## Computed band gap and density of crystals of space group R32 that contain oxygen

Each row holds one of 9 crystals of space group R32 that contain oxygen. The columns give band gap and density. The values come from calculations with PBEsol in Quantum ESPRESSO 7.5.

| crystal | band gap (eV) | density (g/cm³) |
|---|---|---|
| KBe2BO3F2 | 6.222 | 2.416 |
| RbBe2BO3F2 | 6.080 | 2.932 |
| KCd2BO3F2 | 2.181 | 3.364 |
| CsBe2BO3F2 | 6.081 | 3.374 |
| SrY2TiO6 | 2.239 | 4.672 |
| Y2TiSnO6 | 0.912 | 5.091 |
| YAl2InO6 | 2.337 | 5.866 |
| Ta2CuHgO6 | 0.000 | 10.149 |
| Hg2GePbO6 | 0.000 | 10.411 |

Where the density is higher, the band gap is usually smaller. The tendency fails for YAl2InO6 and KCd2BO3F2. The density is 5.866 g/cm³ for YAl2InO6 and 3.364 g/cm³ for KCd2BO3F2. The band gap is 2.337 eV for YAl2InO6 and 2.181 eV for KCd2BO3F2, so that of YAl2InO6 is larger. Averaged over the 4 crystals that contain fluorine, the density is 3.022 g/cm³. Averaged over the others, it is 7.238 g/cm³. At 10.411 g/cm³, Hg2GePbO6 has the highest density in the table. At the other end stands KBe2BO3F2, with 2.416 g/cm³.

Measured band gaps are usually larger than those from PBEsol.